Computed volume per atom, density of states near the Fermi level, formation energy and density across crystals of two elements

Calculated volume per atom, density of states near the Fermi level, formation energy and density are given for 12 crystals of two elements, using MS1 as implemented in VASP.

```
crystal           volume per atom (Å³)  DOS within 0.2 eV of the Fermi level (states/eV per atom)  formation energy (eV/atom)  density (g/cm³)
MoP2 (Cmc2_1)                   14.639                                                        0.2                     -0.4675             5.97
Cu2Ag (Immm)                    13.213                                                        0.3                      0.0939             9.84
ZrAs (P6_3/mmc)                 20.317                                                        0.3                     -1.2242             6.79
MoP (NiAs type)                 14.352                                                        0.4                     -0.4998             7.34
NbAl (Cmmm)                     16.661                                                        0.4                     -0.3244             5.97
MoP (Pnma)                      14.408                                                        0.4                     -0.4893             7.31
CoSb (P6/mmm)                   16.583                                                        0.5                     -0.0492             9.05
ZrAs (NiAs type)                20.796                                                        0.5                     -1.1557             6.63
Hf3B2 (P4/mbm)                  14.298                                                        0.8                     -0.4218            12.94
NiMo (Pmma)                     12.783                                                        0.8                      0.0130            10.04
Hf3Ga2 (P4/mbm)                 18.858                                                        1.0                     -0.5026            11.89
Cu2Rh (Immm)                    12.219                                                        1.0                      0.1157            10.42
```

The highest formation energy in the table belongs to Cu2Rh (0.1157 eV/atom), the lowest to ZrAs (P6_3/mmc) (-1.2242 eV/atom). Where the formation energy is higher, the volume per atom is usually smaller. For NbAl and MoP (NiAs type), the trend is reversed: -0.3244 eV/atom against -0.4998 eV/atom in formation energy, but 16.661 Å³ against 14.352 Å³ in volume per atom, so the volume per atom of NbAl is larger.